So what we're looking at is volume per atom and band gap for 11 crystals of space group Cm that contain selenium, all calculated with PBEsol in the unnamed code.

```
crystal         volume per atom (Å³)  band gap (eV)
Mg5Se2S3                       23.93           2.72
Ga4Te2Se3S                     27.42           1.54
ZnCd2TeSe2                     27.97           0.55
CdHg3Se4                       28.68           0.00
Na2Ag2Sb4Se7S                  23.56           0.00
In3Ag5Se4                      22.80           0.00
Ge4TeSe2S5                     20.96           0.00
GaGe2Sb3Te4Se4                 27.50           0.00
Ga2CuAgTe3Se                   26.88           0.00
TiNb2VSe8                      24.30           0.00
HfSnSe4                        29.00           0.00
```

Among these crystals, HfSnSe4 has the largest volume per atom, 29.00 Å³, while Ge4TeSe2S5 has the smallest, 20.96 Å³. If you try to match volume per atom against band gap, nothing systematic comes out here. The 4 crystals that contain sulfur have a mean volume per atom of 23.97 Å³, and the rest have one of 26.73 Å³.